# Crystals of space group R-3m: mean nearest-neighbour distance and density

This table brings together 10 crystals of space group R-3m and reports their mean nearest-neighbour distance and density, which we compute with SevenNet-l3i5 in SevenNet 0.13.0. The calculations play no part in the mean atomic mass, which the formula already gives.

```
crystal,mean nearest-neighbour distance (Å),mean atomic mass (u),density (g/cm³)
LiGaO2,2.06,27,4.9
SrCa4S5,2.88,41,2.8
ZrTiC2,2.25,41,5.8
ZnCdTe2,2.94,108,6.8
CuCrO2,1.90,37,5.3
TiMn2B6,1.90,25,5.3
Ni2Cu3Rh3,2.49,77,10.1
CaPbCl4,2.93,65,3.9
ScIn3Fe2S8,2.41,54,4.2
CdPbS2,2.83,96,6.7
```

As a rule, the crystals with the larger mean nearest-neighbour distance also show the higher mean atomic mass. Compare SrCa4S5 with Ni2Cu3Rh3: the mean nearest-neighbour distance of SrCa4S5, 2.88 Å, exceeds that of Ni2Cu3Rh3, 2.49 Å, yet the mean atomic mass of SrCa4S5, 41 u, is lower than the 77 u of Ni2Cu3Rh3. ZnCdTe2 and CaPbCl4 have nearly the same mean nearest-neighbour distance, 2.94 Å and 2.93 Å, but their mean atomic mass differs clearly: 108 u against 65 u.